### Computed electron affinity, ionisation energy and minimum direct gap for films with (010) faces

Below are the calculated electron affinity, ionisation energy and minimum direct gap of 8 films with (010) faces. All values come from PBEsol calculations in GPAW. The crystal structures were relaxed beforehand with r2SCAN.

```json
[
  {"crystal": "BiSeI(010)", "crystal structure": "Pnma", "film": "8.5 Å", "electron affinity (eV)": 3.752, "ionisation energy (eV)": 5.60, "minimum direct gap (eV)": 1.89},
  {"crystal": "Ga3In2As5(010)", "crystal structure": "Cm", "film": "8.2 Å", "electron affinity (eV)": 3.822, "ionisation energy (eV)": 4.90, "minimum direct gap (eV)": 1.13},
  {"crystal": "Ga6As5P(010)", "crystal structure": "Cm", "film": "17.9 Å", "electron affinity (eV)": 4.006, "ionisation energy (eV)": 4.89, "minimum direct gap (eV)": 1.02},
  {"crystal": "Ga4Sb3As(010)", "crystal structure": "Cm", "film": "10.6 Å", "electron affinity (eV)": 4.009, "ionisation energy (eV)": 4.54, "minimum direct gap (eV)": 0.53},
  {"crystal": "GaIn3P4(010)", "crystal structure": "Cm", "film": "8.1 Å", "electron affinity (eV)": 3.748, "ionisation energy (eV)": 5.37, "minimum direct gap (eV)": 1.63},
  {"crystal": "CaH2(010)", "crystal structure": "Pnma", "film": "7.1 Å", "electron affinity (eV)": 1.509, "ionisation energy (eV)": 4.54, "minimum direct gap (eV)": 3.23},
  {"crystal": "PbSO3(010)", "crystal structure": "P2_1/m", "film": "8.0 Å", "electron affinity (eV)": 3.304, "ionisation energy (eV)": 5.63, "minimum direct gap (eV)": 2.40},
  {"crystal": "Si5Sn(010)", "crystal structure": "Imm2", "film": "5.9 Å, H-capped", "electron affinity (eV)": 3.115, "ionisation energy (eV)": 4.25, "minimum direct gap (eV)": 1.13}
]
```

The minimum direct gap ranges from 0.53 eV for Ga4Sb3As(010) to 3.23 eV for CaH2(010). The electron affinity and the minimum direct gap tend to run in opposite directions: a larger electron affinity usually comes with a smaller minimum direct gap. BiSeI(010) and Si5Sn(010) run against this tendency. The electron affinity is 3.752 eV for BiSeI(010) and 3.115 eV for Si5Sn(010), but the minimum direct gap of BiSeI(010), 1.89 eV, is larger than that of Si5Sn(010), 1.13 eV. The 3 crystals that contain arsenic have a mean minimum direct gap of 0.89 eV. For the others, the mean is 2.06 eV.